### Table: degree of spin polarisation near the Fermi level, net spin moment per atom and density of states near the Fermi level of crystals that contain manganese

Calculations with LDA in Quantum ESPRESSO 7.5 gave the degree of spin polarisation near the Fermi level, net spin moment per atom and density of states near the Fermi level listed here. The table holds 10 crystals that contain manganese. The atomic positions and cells were first relaxed with PBEsol.

| crystal | degree of spin polarisation (%) | net moment per atom (μB) | DOS within 0.2 eV of the Fermi level (states/eV per atom) |
|---|---|---|---|
| Mn3Si (Pm-3n) | 27.78 | 0.328 | 1.5 |
| MnNi (CsCl type) | 58.03 | 2.131 | 0.8 |
| Mn3Zn5Ag2 (P4/mmm) | 37.13 | 0.814 | 0.5 |
| MnCdO2 (P3m1) | 66.03 | 1.215 | 0.1 |
| MnFe3 (R-3m) | 45.57 | 1.749 | 1.3 |
| MnFeNi2 (Pmmm) | 33.47 | 1.159 | 1.4 |
| MnAlCd2 (Heusler) | 56.61 | 0.866 | 0.7 |
| VMnAs2 (P-3m1) | 20.07 | 0.629 | 0.8 |
| MnCoNi6 (Pmm2) | 48.89 | 1.025 | 1.2 |
| MnSbO3 (P6_3/mmc) | 37.15 | 0.786 | 0.2 |

The highest degree of spin polarisation near the Fermi level in the table belongs to MnCdO2. The lowest belongs to VMnAs2. Crystals with a larger net spin moment per atom mostly have a higher degree of spin polarisation near the Fermi level as well. The tendency does not hold for MnFe3 and MnAlCd2. The net spin moment per atom is 1.749 μB for MnFe3 and 0.866 μB for MnAlCd2. The degree of spin polarisation near the Fermi level is 45.57 % for MnFe3 and 56.61 % for MnAlCd2, so lower for MnFe3.